We calculated the volume per atom, density and maximum zone-centre phonon frequency without LO shift of 13 crystals that contain tungsten with MACE-MPA-0, using MACE 0.3.16. The table shows the results. The mean atomic mass is taken from the formula, so it is not an output of the calculations.

```
crystal   structure  volume per atom (Å³)  density (g/cm³)  max. phonon at Γ, no LO shift (cm⁻¹)  mean atomic mass (u)
TaAlW         P-6m2                 16.21           13.380                                189.74                130.59
ZrWSi2       Pmc2_1                 15.80            8.703                                375.11                 82.81
RuW         WC type                 15.14           15.623                                103.38                142.45
CrW3O12        Pmmm                 14.02            5.889                                994.55                 49.72
Ta5WN3           Cm                 13.38           15.591                                543.11                125.62
Hf2WSiO8      I-4m2                 12.09            7.974                                900.36                 58.07
WN         wurtzite                 12.03           13.659                                472.17                 98.92
Ta6WB7         C2/m                 11.97           13.326                                664.30                 96.09
ZrWC2          R-3m                 11.50           10.794                                629.98                 74.77
VWO4           P2/c                 11.43            7.233                                680.17                 49.80
WGeO4        P4/mmm                 10.11            8.769                                551.83                 53.41
CrRuWN3        P3m1                  9.80           10.703                                570.20                 63.15
WSi3O8         Pmm2                  9.16            5.984                                915.11                 33.01
```

The maximum zone-centre phonon frequency without LO shift and the mean atomic mass tend to move in opposite directions: a higher maximum zone-centre phonon frequency without LO shift usually goes with a lower mean atomic mass. Ta6WB7 and WGeO4 break the pattern. The maximum zone-centre phonon frequency without LO shift is 664.30 cm⁻¹ for Ta6WB7 and 551.83 cm⁻¹ for WGeO4, yet the mean atomic mass of Ta6WB7, 96.09 u, is higher than the 53.41 u of WGeO4. With a maximum zone-centre phonon frequency without LO shift of 543.11 cm⁻¹, Ta5WN3 is very close to WGeO4 (551.83 cm⁻¹), but its mean atomic mass of 125.62 u differs clearly from the 53.41 u of WGeO4.